## Maximum atomic spin moments of crystals of four elements

The maximum atomic spin moments shown here for 18 crystals of four elements were obtained by calculation, with PBE as the method and VASP as the program. Unlike the other columns, the mean atomic mass needs no calculation beyond the chemical formula.

<table>
<tr><th>crystal</th><th>max. spin moment of an atom (μB)</th><th>mean atomic mass (u)</th></tr>
<tr><td>V4Mn3PbO12 (Im-3)</td><td>3.9</td><td>38</td></tr>
<tr><td>Ba4Mg3Fe2As6 (Cmcm)</td><td>2.7</td><td>79</td></tr>
<tr><td>Li2HfCoP2 (P-4m2)</td><td>1.1</td><td>52</td></tr>
<tr><td>ZrCrAgSe4 (P2/m)</td><td>2.9</td><td>81</td></tr>
<tr><td>MgMn2NiB2 (P6_422)</td><td>2.3</td><td>36</td></tr>
<tr><td>Ti2NbPbO6 (R32)</td><td>0.3</td><td>49</td></tr>
<tr><td>VMnAlC (P-3m1)</td><td>2.3</td><td>36</td></tr>
<tr><td>Cd2Ni3Si3P6 (I-43m)</td><td>0.0</td><td>48</td></tr>
<tr><td>Sr3HfMn2O9 (P4/mmm)</td><td>2.7</td><td>46</td></tr>
<tr><td>Li2Ni2RhC2 (Pbam)</td><td>0.0</td><td>37</td></tr>
<tr><td>La2Mn3CuGe4 (P-4m2)</td><td>3.2</td><td>80</td></tr>
<tr><td>Mn5CoPd10Sn4 (R-3m)</td><td>4.0</td><td>94</td></tr>
<tr><td>RbCaFe4As4 (P4/mmm)</td><td>1.5</td><td>65</td></tr>
<tr><td>Nb4V2ZnIr6 (R-3m)</td><td>0.0</td><td>130</td></tr>
<tr><td>La2MnGa2Co (P4/nmm)</td><td>3.3</td><td>89</td></tr>
<tr><td>Zr6Ga7Co8Ni8 (Fm-3m)</td><td>0.0</td><td>68</td></tr>
<tr><td>Cr9GaSiGe (Pmm2)</td><td>0.0</td><td>53</td></tr>
<tr><td>MnZnCo4S8 (F-43m)</td><td>3.8</td><td>44</td></tr>
</table>

We see no systematic link between the maximum atomic spin moment and the mean atomic mass among these crystals. If we separate out the 8 crystals that contain manganese, their mean maximum atomic spin moment is 3.2 μB, against 0.8 μB for the rest.